This table covers 13 crystals that contain nitrogen. Their effective electron mass and band gap were calculated with HSE06 using VASP. Structural relaxation preceded these calculations and was done with r2SCAN. Only the formula is needed for the mean atomic mass, which is therefore not a result of the calculations.

| crystal | structure | mean atomic mass (u) | electron mass (mₑ) | band gap (eV) |
|---|---|---|---|---|
| ScIn5N6 | P3m1 | 58.59 | 0.14 | 1.2 |
| Al2PN | Pmc2_1 | 24.74 | 0.26 | 1.4 |
| ScIn2N3 | Immm | 52.77 | 0.16 | 1.8 |
| Sc2In2BN5 | R3m | 40.04 | 0.36 | 2.0 |
| Mg2TaN3 | C2/m | 45.26 | 0.39 | 2.1 |
| YSc2In2N5 | R3m | 47.85 | 0.55 | 2.3 |
| Si2GeSn3N8 | Cm | 42.64 | 0.26 | 2.4 |
| ScGa5N6 | P3m1 | 39.80 | 0.22 | 3.3 |
| Sc2AlGaN4 | P3m1 | 30.33 | 0.29 | 3.9 |
| ScAl5N6 | P3m1 | 21.99 | 1.02 | 4.3 |
| Si3Ge2SnN8 | Cc | 32.88 | 0.36 | 4.3 |
| HfSi3Ge2N8 | Cc | 37.15 | 0.42 | 4.5 |
| BaHfN2O8 | P-3m1 | 39.32 | 0.73 | 5.1 |

Of the crystals listed, ScAl5N6 has the largest effective electron mass, 1.02 mₑ, and ScIn5N6 the smallest, 0.14 mₑ. A larger effective electron mass goes, on the whole, with a larger band gap. Sc2In2BN5 runs against this tendency: its effective electron mass of 0.36 mₑ is larger than that of ScGa5N6 (0.22 mₑ), yet its band gap, 2.0 eV, is smaller than the 3.3 eV of ScGa5N6. Down one group of the periodic table, with only one element changed, the effective electron mass falls at each step: ScAl5N6 1.02 mₑ, ScGa5N6 0.22 mₑ, ScIn5N6 0.14 mₑ.